**Computed densities of states near the Fermi level for crystals of space group P-6m2**

For 8 crystals of space group P-6m2, the densities of states near the Fermi level were calculated with LDA using SIESTA 5.4.2 and are given below. These calculations start from structures relaxed with rVV10. The column of mean atomic mass is derived from the formula alone.

| crystal | mean atomic mass (u) | DOS within 0.2 eV of the Fermi level (states/eV per atom) |
|---|---|---|
| MoSnTe4 | 121 | 0.40 |
| TaCoTe2Se2 | 109 | 0.87 |
| TaNiTe2Se2 | 109 | 0.61 |
| TaMnTe2Se2 | 108 | 0.74 |
| TaCrTe2Se2 | 108 | 0.81 |
| MoSnSe4 | 88 | 0.32 |
| RuPBr | 71 | 1.77 |
| SiC | 20 | 0.08 |

The data give no clear link between the mean atomic mass and the density of states near the Fermi level. The density of states near the Fermi level spans from 0.08 states/eV per atom for SiC to 1.77 states/eV per atom for RuPBr. Some of the crystals considered here are hypothetical, and calculations of this type cannot show whether they can be prepared.